**Band gap and mean nearest-neighbour distance of films that contain chlorine**

We report here the band gap and mean nearest-neighbour distance of 13 films that contain chlorine, each calculated with PBEsol in the unnamed plane-wave code.

```
crystal	crystal structure	film	band gap (eV)	mean nearest-neighbour distance (Å)
KClO3(010)	P2_1/m	11.2 Å	5.1	1.740
ScCu2N2Cl(11-20)	P-6m2	9.5 Å	0.0	2.013
GaCl2(001)	Pnna	9.5 Å	3.7	2.302
LiCuBrCl(11-20)	P3m1	11.6 Å	2.3	2.307
Mg2BrCl3(11-20)	P-6m2	10.8 Å	3.0	2.429
LiAuAsCl(010)	Pmmn	9.5 Å	0.0	2.451
PbClF(100)	P4/nmm	8.1 Å	3.8	2.517
CsCuBrCl2(100)	Cmcm	14.5 Å	0.0	2.645
Na3LiAgBr2Cl3(100)	Imm2	6.0 Å	1.4	2.662
K2Na3Cl5(100)	I4/mmm	4.2 Å	4.6	2.740
CsRbSbCl6(111)	–	12 Å, Cs at the surface	0.0	2.744
SrCl2(110)	fluorite	7.3 Å	4.4	2.921
BaSrBiCl(110)	P4/mmm	6.6 Å	0.6	3.205
```

Mg2BrCl3(11-20) and LiAuAsCl(010) have nearly the same mean nearest-neighbour distance (2.429 Å and 2.451 Å) but clearly different band gaps (3.0 eV and 0.0 eV). Within this set, the band gap shows no evident dependence on the mean nearest-neighbour distance. Separating the 3 crystals that contain copper from the rest gives mean band gaps of 0.8 eV and 2.7 eV, respectively.